Results for point defects in crystals that contain silicon, substitution energy, maximum atomic spin moment, change in volume per atom and gap between filled and empty levels

The table below lists the substitution energy, maximum atomic spin moment, change in volume per atom and gap between filled and empty levels of 11 point defects in crystals that contain silicon, all calculated with r2SCAN+rVV10 in the unnamed plane-wave code.

```
crystal     crystal structure                      defect  substitution energy (eV)  max. spin moment of an atom (μB)  change in volume (%)  gap between filled and empty levels (eV)
ZnCu2SiTe4              I-42m  Fe-doped, cell of 32 atoms                       0.4                               3.5                -0.070                                       0.0
SiO2                 P4_2/mnm  Cr-doped, cell of 48 atoms                       2.8                               1.8                 1.261                                       0.6
HfSiO4               I4_1/amd  Cu-doped, cell of 48 atoms                      13.8                               1.1                -0.500                                       0.0
SiC                      P3m1  Co-doped, cell of 40 atoms                       3.9                               1.0                 0.244                                       0.0
SiGe              zinc blende  Re-doped, cell of 54 atoms                       3.4                               0.7                 0.279                                       0.0
In2Si2O7                 C2/m   B-doped, cell of 44 atoms                       4.3                               0.6                -1.385                                       0.8
Si2N2O                 Cmc2_1  Cd-doped, cell of 40 atoms                       9.1                               0.5                 2.269                                       0.2
ZnAg2SiO4                  Pc  Au-doped, cell of 32 atoms                       4.5                               0.2                 1.409                                       0.1
Cd2Si2As3P                 C2  Ge-doped, cell of 32 atoms                       1.5                               0.2                 0.986                                       0.1
Mg2SiO4                spinel  Sb-doped, cell of 56 atoms                       8.4                               0.2                 3.598                                       1.3
ZrSiO4               I4_1/amd  Sb-doped, cell of 36 atoms                       8.5                               0.1                 4.211                                       0.1
```

The maximum atomic spin moment spans from 0.1 μB for Sb-doped ZrSiO4 up to 3.5 μB for Fe-doped ZnCu2SiTe4. The change in volume per atom and the maximum atomic spin moment broadly run against each other here: where the first is larger, the second is usually smaller. The trend breaks for Cr-doped SiO2 relative to B-doped In2Si2O7, where a larger change in volume per atom (1.261 % rather than -1.385 %) comes with a maximum atomic spin moment that is larger, namely 1.8 μB rather than 0.6 μB. All defects here are neutral, with energies given for atoms exchanged with the pure elements.